For 17 point defects in crystals that contain carbon, the density of states near the Fermi level, change in volume per atom and distance to the site's neighbours were calculated with PBEsol using GPAW, and the results are collected in the table.

| crystal | crystal structure | defect | DOS within 0.4 eV of the Fermi level (states/eV per atom) | change in volume (%) | mean distance to neighbours (Å) |
|---|---|---|---|---|---|
| ZrC | rock salt | 25% Ta | 0.22 | -4.0 | 2.30 |
| ZrTa2C3 | C2/m | 12.5% W | 0.32 | -0.7 | 2.23 |
| Ge7C | P3m1 | P-doped, cell of 32 atoms | 0.16 | -0.5 | 1.85 |
| Zr3Ti3C2N4 | Pmm2 | 16.7% Hf | 0.33 | -0.2 | 2.20 |
| Si9GeC2 | P3m1 | 11.1% As | 0.22 | -0.2 | 2.39 |
| TiNbC2 | R-3m | Ta-doped, cell of 28 atoms | 0.31 | 0.0 | 2.20 |
| TiTaAlC | P-3m1 | 25% Nb | 0.33 | 0.3 | 2.17 |
| TaNbC | P3m1 | 8.33% Sc | 0.42 | 0.4 | 2.26 |
| SiC | I4/mmm | B-doped, +2% biaxial strain in the (001) plane, cell of 32 atoms | 0.17 | 0.9 | 2.07 |
| MoSi4C5 | P3m1 | Ga-doped, cell of 40 atoms | 0.16 | 1.1 | 2.04 |
| Si4GeC3 | Pm | 16.7% B | 0.08 | 1.8 | 1.95 |
| WMoC2 | Pmm2 | 6.25% P | 0.18 | 2.5 | 2.30 |
| Si3GeC2 | Pmm2 | In-doped, cell of 24 atoms | 0.11 | 3.1 | 2.32 |
| Ge5C3 | Pmm2 | 8.33% P | 0.13 | 4.1 | 2.31 |
| Si3Ge7C6 | Cm | 8.33% P | 0.15 | 4.1 | 2.38 |
| VSi5C6 | P-4m2 | 20% Sb | 0.33 | 7.7 | 2.11 |
| NbC | I4/mmm | 25% S, +1.6% biaxial strain in the (001) plane | 0.47 | 10.2 | 2.46 |

- The highest density of states near the Fermi level in the table was found for NbC with 25% S (0.47 states/eV per atom), the lowest density of states near the Fermi level for Si4GeC3 with 16.7% B (0.08 states/eV per atom).
- In this table, the change in volume per atom and the density of states near the Fermi level showed no clear relation.
- Averaged over the 3 crystals that contain niobium, the density of states near the Fermi level was 0.40 states/eV per atom. For the other crystals, the mean was 0.21 states/eV per atom.